**Calculated mean nearest-neighbour distance and density of states near the Fermi level for films with (110) faces**

8 films with (110) faces with their mean nearest-neighbour distance and density of states near the Fermi level, calculated with PBE in GPAW.

| crystal | crystal structure | film | mean nearest-neighbour distance (Å) | DOS within 0.2 eV of the Fermi level (states/eV per atom) |
|---|---|---|---|---|
| Ta(110) | bcc | 4.7 Å | 2.71 | 1.6 |
| Nb(110) | bcc | 14.0 Å | 2.80 | 1.4 |
| Ti2ZnSi(110) | Pmmm | 6.8 Å | 2.70 | 1.2 |
| V2CN(110) | P4/mmm | 4.1 Å | 2.00 | 1.0 |
| K(110) | bcc | 7.4 Å | 4.49 | 0.8 |
| YGe(110) | Cmcm | 12.0 Å | 2.81 | 0.7 |
| WSiGe(110) | – | 12 Å, Ge at the surface | 2.57 | 0.6 |
| AlGaAu(110) | half-Heusler | 8.6 Å | 2.65 | 0.4 |

Of all entries, Ta(110) has the highest density of states near the Fermi level and AlGaAu(110) the lowest density of states near the Fermi level, with 1.6 states/eV per atom and 0.4 states/eV per atom. In this table, mean nearest-neighbour distance does not follow density of states near the Fermi level in any clear way.